# Table of formation energy, mean nearest-neighbour distance and net spin moment per atom for crystals that contain aluminium

For 6 crystals that contain aluminium, the table gives the formation energy, mean nearest-neighbour distance and net spin moment per atom as calculated with PBE in VASP 6.6.1. The mean atomic mass is not a calculated result. It follows from the formula.

<table>
<tr><th>crystal</th><th>structure</th><th>formation energy (eV/atom)</th><th>mean nearest-neighbour distance (Å)</th><th>mean atomic mass (u)</th><th>net moment per atom (μB)</th></tr>
<tr><td>Ba2VAlS6</td><td>P4/mmm</td><td>-1.23</td><td>2.563</td><td>54.5</td><td>0.035</td></tr>
<tr><td>La2TiAl3O9</td><td>Cmmm</td><td>-2.95</td><td>2.005</td><td>36.7</td><td>0.067</td></tr>
<tr><td>TiTaAl4</td><td>F222</td><td>-0.13</td><td>2.743</td><td>56.1</td><td>0.069</td></tr>
<tr><td>AlCo2Cu</td><td>P4/mmm</td><td>-0.12</td><td>2.463</td><td>52.1</td><td>0.320</td></tr>
<tr><td>LaPrAl2Si2</td><td>Imm2</td><td>-0.67</td><td>2.715</td><td>65.0</td><td>0.386</td></tr>
<tr><td>Sm2TiAlO6</td><td>P4/mmm</td><td>-3.16</td><td>2.059</td><td>47.2</td><td>1.098</td></tr>
</table>

The table places TiTaAl4 at one end of the mean nearest-neighbour distance range, with 2.743 Å, and La2TiAl3O9 at the other, with 2.005 Å. Most crystals that have a higher mean atomic mass also show a larger mean nearest-neighbour distance. Compare LaPrAl2Si2 with TiTaAl4: LaPrAl2Si2 has the higher mean atomic mass, 65.0 u against 56.1 u, while its mean nearest-neighbour distance of 2.715 Å is smaller than the 2.743 Å of TiTaAl4.

Whether all of these crystals can be made remains open, since calculations of this kind do not show it. Some exist only on paper.